In the table, 10 films with (111) faces are listed together with their electron affinity and minimum direct gap, obtained from HSE06@PBE calculations performed in GPAW 26.7.0. The geometries were taken from an earlier relaxation with PBE.

| crystal | crystal structure | film | electron affinity (eV) | minimum direct gap (eV) |
|---|---|---|---|---|
| BaF2(111) | fluorite | 10.8 Å | 0.96 | 8.045 |
| K2PtCl6(111) | Fm-3m | 5.8 Å | 4.31 | 3.546 |
| SrH2(111) | fluorite | 13.5 Å | 2.34 | 3.842 |
| C(111) | diamond | 6.2 Å, H-capped | 0.75 | 3.671 |
| Rb2TeCl6(111) | Fm-3m | 18.3 Å | 3.25 | 3.556 |
| SrF2(111) | fluorite | 16.9 Å | 1.12 | 8.435 |
| Mg2Ge(111) | antifluorite | 11.1 Å | 2.57 | 1.231 |
| K2PtBr6(111) | Fm-3m | 6.1 Å | 4.53 | 2.656 |
| Li2O(111) | antifluorite | 10.7 Å | 0.90 | 4.315 |
| Li2Te(111) | antifluorite | 11.3 Å | 1.53 | 3.762 |

In general, the minimum direct gap is smaller where the electron affinity is larger. Compare SrF2(111) and C(111): the electron affinity is larger for SrF2(111) (1.12 eV against 0.75 eV), whereas the minimum direct gap of SrF2(111) is larger (8.435 eV against 3.671 eV). This does not follow the tendency. Of the crystals listed, SrF2(111) has the largest minimum direct gap, 8.435 eV, and Mg2Ge(111) has the smallest minimum direct gap, 1.231 eV.